The table lists 17 point defects in crystals that contain sulfur with their maximum gap near the Fermi level and change in volume per atom. Every value comes from my GFN1-xTB calculations in tblite.

| crystal | crystal structure | defect | max. gap near the Fermi level (eV) | change in volume (%) |
|---|---|---|---|---|
| W3MoS8 | Pmm2 | Se-doped, cell of 24 atoms | 1.5 | 0.57 |
| W2MoS6 | Cm | Nb-doped, cell of 36 atoms | 1.4 | -0.84 |
| W4SeS7 | P3m1 | As-doped, cell of 48 atoms | 1.0 | -1.37 |
| W3MoSe3S5 | Cm | As-doped, cell of 24 atoms | 0.9 | -2.86 |
| Mo2SeS3 | P3m1 | 8.33% Sb | 0.7 | -2.59 |
| MoSeS | P-6m2 | As-doped, cell of 24 atoms | 0.7 | -2.93 |
| W2SeS3 | P3m1 | 8.33% P | 0.6 | -1.20 |
| W3MoSe4S4 | Cm | As-doped, cell of 24 atoms | 0.5 | -3.10 |
| WMoSe3S | P3m1 | Sb-doped, cell of 24 atoms | 0.5 | -2.80 |
| WMoSe2S2 | P3m1 | N-doped, cell of 36 atoms | 0.5 | -0.72 |
| WSeS | P-3m1 | As-doped, +1.5% biaxial strain in the (0001) plane, cell of 24 atoms | 0.5 | -1.71 |
| WS2 | P6_3/mmc | V-doped, +4.5% biaxial strain in the (0001) plane, cell of 24 atoms | 0.5 | -1.03 |
| Mo3SeS5 | Cm | 10% Cl | 0.4 | 3.34 |
| WMoS4 | P-6m2 | Cr-doped, cell of 24 atoms | 0.4 | -2.74 |
| W2Se3S | P3m1 | As-doped, cell of 24 atoms | 0.3 | -2.04 |
| TiS2 | I4_1/amd | Zr-doped, cell of 24 atoms | 0.3 | 2.10 |
| MoS2 | R3m | 12.5% As | 0.2 | -4.78 |

I looked for a trend between change in volume per atom and maximum gap near the Fermi level, but the values look scattered. Of all the crystals here, Mo3SeS5 with 10% Cl has the largest change in volume per atom, 3.34 %, and MoS2 with 12.5% As the smallest change in volume per atom, -4.78 %.